Calculated minimum direct gaps of crystals that contain carbon

We calculated the minimum direct gaps of 10 crystals that contain carbon with revPBE, using Elk, and collected the results in the table below. Before these calculations, all structures were relaxed with PBEsol. The mean atomic mass column is derived from the formula alone and is not part of the computed results.

| crystal | minimum direct gap (eV) | mean atomic mass (u) |
|---|---|---|
| SnC (wurtzite) | 1.03 | 65.36 |
| GeC (wurtzite) | 2.90 | 42.32 |
| SiC (zinc blende) | 4.56 | 20.05 |
| SnC (zinc blende) | 0.83 | 65.36 |
| SiC (wurtzite) | 3.99 | 20.05 |
| HfC (zinc blende) | 0.29 | 95.25 |
| Be2C (antifluorite) | 4.18 | 10.01 |
| TiC (zinc blende) | 0.44 | 29.94 |
| ZrC (zinc blende) | 0.57 | 51.62 |
| Mg2C (antifluorite) | 1.50 | 20.21 |

Crystals with a higher mean atomic mass tend to have a smaller minimum direct gap, though not in every case. One exception is SnC (wurtzite) compared with TiC: SnC (wurtzite) has the higher mean atomic mass of the two (65.36 u against 29.94 u), yet its minimum direct gap is larger (1.03 eV against 0.44 eV).

Looking at the minimum direct gap, SiC (zinc blende) comes out on top with 4.56 eV, and HfC comes last with 0.29 eV. The series TiC 0.44 eV, ZrC 0.57 eV, HfC 0.29 eV differs in one element only, taken further down the same group each time. The minimum direct gap goes up at some steps and down at others. For SiC (zinc blende) the mean atomic mass is 20.05 u and for Mg2C it is 20.21 u, which is nearly the same. The minimum direct gaps differ clearly, though, at 4.56 eV and 1.50 eV.